What follows is a table of band gaps for 8 crystals that contain copper, computed with PBE0 in VASP 6.6.1. The crystal structures had been relaxed with PBE before these calculations. Unlike the other columns, the mean atomic mass follows from the formula alone.

\begin{tabular}{lrr}
\hline
crystal & mean atomic mass (u) & band gap (eV) \\
\hline
InCu7O4 (P2/m) & 51.97 & 1.609 \\
TaCu3Te4 (P-43m) & 110.25 & 2.544 \\
LiCuBrF (R3m) & 42.35 & 3.075 \\
NbCu3S4 (P-43m) & 51.47 & 3.425 \\
AlGaCu2O4 (P-3m1) & 35.97 & 3.433 \\
Na6CuAgO4 (R-3) & 31.11 & 3.875 \\
CuScO2 (P6\_3/mmc) & 35.12 & 4.435 \\
LiCuHBr (R3m) & 37.85 & 4.468 \\
\hline
\end{tabular}

Mostly, the crystals with a higher mean atomic mass show a smaller band gap. Compare LiCuHBr with Na6CuAgO4: LiCuHBr has the higher mean atomic mass, 37.85 u against 31.11 u, while its band gap of 4.468 eV is larger than the 3.875 eV of Na6CuAgO4. Similar mean atomic mass doesn't guarantee similar band gap. For InCu7O4 and NbCu3S4, the mean atomic mass is 51.97 u and 51.47 u, while the band gap is 1.609 eV and 3.425 eV. Of all entries, LiCuHBr shows the largest band gap, 4.468 eV, and InCu7O4 the smallest, 1.609 eV.